Using GPAW and LDA, we obtained the electron affinity and ionisation energy of 8 films with (11-20) faces that contain arsenic, listed in the table that follows. All structures were taken from an earlier relaxation with r2SCAN.

| crystal | crystal structure | film | electron affinity (eV) | ionisation energy (eV) |
|---|---|---|---|---|
| Ga3AlAs4(11-20) | P3m1 | 6.0 Å | 4.6 | 5.493 |
| Ga2InSbAs2(11-20) | P3m1 | 6.4 Å | 4.8 | 5.151 |
| AlGa2Sb2As(11-20) | P3m1 | 4.2 Å | 4.0 | 5.302 |
| RbAsF6(11-20) | R-3 | 7.6 Å | 4.0 | 9.452 |
| CuSiAsS(11-20) | R3m | 9.4 Å | 5.0 | 5.330 |
| SbAs(11-20) | R3m | 14.2 Å | 4.6 | 4.685 |
| AlGa4As5(11-20) | R3m | 6.0 Å | 4.9 | 5.248 |
| Al3BiSbAs(11-20) | P3m1 | 8.6 Å | 4.1 | 4.836 |

RbAsF6(11-20) has the highest ionisation energy in the table, at 9.452 eV, and SbAs(11-20) has the lowest ionisation energy, at 4.685 eV. Comparing the electron affinity with the ionisation energy, no clear trend emerges across these crystals. Of the crystals listed, 4 contain antimony. Their ionisation energy averages 4.994 eV, against 6.381 eV for the remaining ones.